For 8 niobium-doped crystals, change in volume per atom, distance to the site's neighbours and substitution energy were computed using MACE-MPA-0 in MACE 0.3.16, and the results are collected below.

| crystal | crystal structure | defect | change in volume (%) | mean distance to neighbours (Å) | substitution energy (eV) |
|---|---|---|---|---|---|
| TaFe2 | cubic Laves | Nb-doped, cell of 24 atoms | 0.2 | 2.87 | 0.19 |
| MoN2 | P6_3/mmc | Nb-doped, cell of 24 atoms | 1.7 | 2.19 | −1.40 |
| TiAu2 | I4/mmm | Nb-doped, cell of 27 atoms | 0.4 | 2.87 | 1.18 |
| CaSiSnO5 | C2/c | Nb-doped, cell of 32 atoms | 3.7 | 1.87 | 1.63 |
| TiTaC2 | P4/mmm | Nb-doped, cell of 32 atoms | 0.7 | 2.24 | 0.77 |
| Ti2TaVSi4 | Pmm2 | Nb-doped, cell of 32 atoms | 1.3 | 2.83 | −0.19 |
| WMoSi3Ge | P4mm | Nb-doped, cell of 24 atoms | 0.9 | 2.66 | 0.22 |
| Al5Mo | R-3c | Nb-doped, cell of 48 atoms | 0.5 | 2.80 | −0.20 |

Sorting by change in volume per atom puts the crystals roughly, but not strictly, in order of falling distance to the site's neighbours. Not every pair fits. Nb-doped Ti2TaVSi4 has 1.3 % for the change in volume per atom and Nb-doped TiTaC2 has 0.7 %, but the distance to the site's neighbours of Nb-doped Ti2TaVSi4 (2.83 Å) is larger than that of Nb-doped TiTaC2 (2.24 Å). Energies below refer to neutral defects and to atoms exchanged with the pure elements.